The table lists the formation energy, density and mean nearest-neighbour distance of 19 crystals that contain hafnium, all calculated with SevenNet-0 in SevenNet.

| crystal | structure | formation energy (eV/atom) | density (g/cm³) | mean nearest-neighbour distance (Å) |
|---|---|---|---|---|
| ZrHf2TiO8 | Cmm2 | -3.366 | 6.99 | 2.03 |
| ZrHfSn2O8 | I-4 | -2.508 | 7.46 | 2.03 |
| MgHfO3 | R3c | -3.225 | 7.15 | 2.05 |
| ZrHf2SiO8 | R3m | -2.969 | 8.11 | 2.05 |
| HfSnO4 | Pmmm | -2.638 | 7.91 | 2.09 |
| Hf2TiPb3O9 | P3m1 | -2.513 | 9.27 | 2.09 |
| HfVMo2N4 | Pmm2 | -0.783 | 9.73 | 2.13 |
| BaCaZrHfO6 | Pm | -3.295 | 6.18 | 2.16 |
| Hf2TiN3 | R32 | -1.519 | 10.91 | 2.23 |
| ZrHf5O2 | C2 | -1.285 | 12.14 | 2.23 |
| Hf2TiC3 | I4/mmm | -0.925 | 10.27 | 2.24 |
| ZrHf2CN2 | C2 | -1.546 | 11.07 | 2.27 |
| ScHfC2 | R-3m | -0.715 | 8.00 | 2.33 |
| ZrHf3C4 | Pm-3m | -0.965 | 11.01 | 2.33 |
| HfNbCl6 | Fm-3m | -1.272 | 3.32 | 2.45 |
| HfTiSi4 | P2/c | -0.570 | 6.20 | 2.58 |
| ZrHfTiNi3Sn3 | Cm | -0.602 | 8.38 | 2.59 |
| Zr4HfS10 | I4/m | -1.388 | 4.68 | 2.70 |
| ZrHf4Al3 | P-6m2 | -0.250 | 9.11 | 3.04 |

As the mean nearest-neighbour distance grows, the formation energy tends to grow with it, though not in every case. Compare BaCaZrHfO6 and ZrHfSn2O8: the mean nearest-neighbour distance is 2.16 Å for BaCaZrHfO6 and 2.03 Å for ZrHfSn2O8, while the formation energy is -3.295 eV/atom and -2.508 eV/atom. Against the tendency, the formation energy of BaCaZrHfO6 is lower. HfSnO4 and HfVMo2N4 nearly match in mean nearest-neighbour distance (2.09 Å and 2.13 Å). In formation energy they are clearly apart, with -2.638 eV/atom for HfSnO4 and -0.783 eV/atom for HfVMo2N4.